### A table of defect formation energy, outward shift of the neighbours and maximum gap near the Fermi level for point defects in crystals that contain chlorine

The table below lists the defect formation energy, outward shift of the neighbours and maximum gap near the Fermi level of 10 point defects in crystals that contain chlorine. All values were calculated with r2SCAN using VASP.

```
crystal   crystal structure                                               defect  defect formation energy (eV)  mean outward shift of neighbours (Å)  max. gap near the Fermi level (eV)
CsRbICl                P4mm                   Cl-on-I antisite, cell of 32 atoms                          -0.8                                  -0.2                                4.57
K2BrCl               P4/mmm                  Cl-on-Br antisite, cell of 32 atoms                          -0.3                                   0.0                                5.14
Cs2BrCl              P4/mmm                  Cl-on-Br antisite, cell of 32 atoms                          -0.2                                   0.0                                5.42
CsCl              rock salt                         Cl vacancy, cell of 31 atoms                           0.2                                   0.0                                4.46
AlCl3                     –           Al-on-Cl antisite, sheet, cell of 32 atoms                           3.5                                   0.2                                2.29
CdCl2                     –                  Cl vacancy, sheet, cell of 35 atoms                           3.7                                  -0.1                                2.72
KNaCl2               P4/mmm  Cl vacancy (next to 4 K and 2 Na), cell of 31 atoms                           4.8                                   0.0                                4.41
YH2Cl                P6/mmm                         Cl vacancy, cell of 31 atoms                           4.8                                   0.1                                0.68
Na3ClO                Pm-3m                          O vacancy, cell of 34 atoms                           5.6                                   0.1                                1.55
Cs2ReCl6              Fm-3m                         Re vacancy, cell of 35 atoms                           8.2                                   0.6                                0.68
```

- If we compare the defect formation energy with the maximum gap near the Fermi level, we see a general tendency for a higher defect formation energy to come with a smaller maximum gap near the Fermi level.
- The Cl-on-Br antisite in Cs2BrCl and the Cl-on-I antisite in CsRbICl are one example that goes against this tendency. The Cl-on-Br antisite in Cs2BrCl has the higher defect formation energy (-0.2 eV against -0.8 eV), but its maximum gap near the Fermi level is larger: 5.42 eV against 4.57 eV.
- A further exception is the Cl vacancy in KNaCl2 compared with the Al-on-Cl antisite in AlCl3: its defect formation energy is higher (4.8 eV against 3.5 eV), yet its maximum gap near the Fermi level is larger (4.41 eV against 2.29 eV).
- Of all the crystals listed, the Re vacancy in Cs2ReCl6 has the highest defect formation energy, at 8.2 eV. The lowest defect formation energy belongs to the Cl-on-I antisite in CsRbICl, at -0.8 eV.